### Calculated values of surface energy, electron affinity and ionisation energy for films that contain rubidium

The table lists the surface energy, electron affinity and ionisation energy of 13 films that contain rubidium, calculated with PBEsol in GPAW 26.7.0.

```
crystal          crystal structure    film  surface energy (J/m²)  electron affinity (eV)  ionisation energy (eV)
RbTlTe(010)                   Pnma   7.7 Å                   0.21                   2.810                    3.87
Cs5RbCl6(10-10)              P-3m1   4.2 Å                   0.21                   1.264                    4.93
RbBSe3(001)                 P2_1/c   8.9 Å                   0.29                   2.982                    4.61
Rb4PCl(100)                 Pmn2_1   8.0 Å                   0.21                   1.901                    1.93
RbPbI3(010)                   Pnma   4.7 Å                   0.13                   2.938                    5.99
Rb2PdCl6(111)                Fm-3m  11.4 Å                   0.08                   5.319                    6.68
Rb2PdC2(11-20)               P-3m1  10.7 Å                   0.31                   1.215                    2.43
RbCl(001)                rock salt  13.1 Å                   0.11                   1.242                    6.05
Rb2CaH4(001)                I4/mmm  21.9 Å                   0.14                   1.032                    4.03
Rb2S3(100)                  Cmc2_1  11.0 Å                   0.24                   3.135                    4.52
Rb2CdCl4(100)               I4/mmm   7.8 Å                   0.18                   2.897                    6.04
RbBr(110)                CsCl type  14.4 Å                   0.17                   1.548                    5.26
RbLiSe(100)                 P4/nmm  16.0 Å                   0.38                   1.858                    3.98
```

- RbLiSe(100) had the highest surface energy, at 0.38 J/m², and Rb2PdCl6(111) the lowest, at 0.08 J/m².
- Crystals with a higher surface energy mostly had a lower ionisation energy.
- An exception appeared between Cs5RbCl6(10-10) and Rb2CaH4(001). The surface energy was 0.21 J/m² for Cs5RbCl6(10-10) and 0.14 J/m² for Rb2CaH4(001), but the ionisation energy was 4.93 eV and 4.03 eV, so the ionisation energy of Cs5RbCl6(10-10) was higher.
- For the 5 entries that contain chlorine, the mean surface energy came to 0.16 J/m². For the others it came to 0.23 J/m².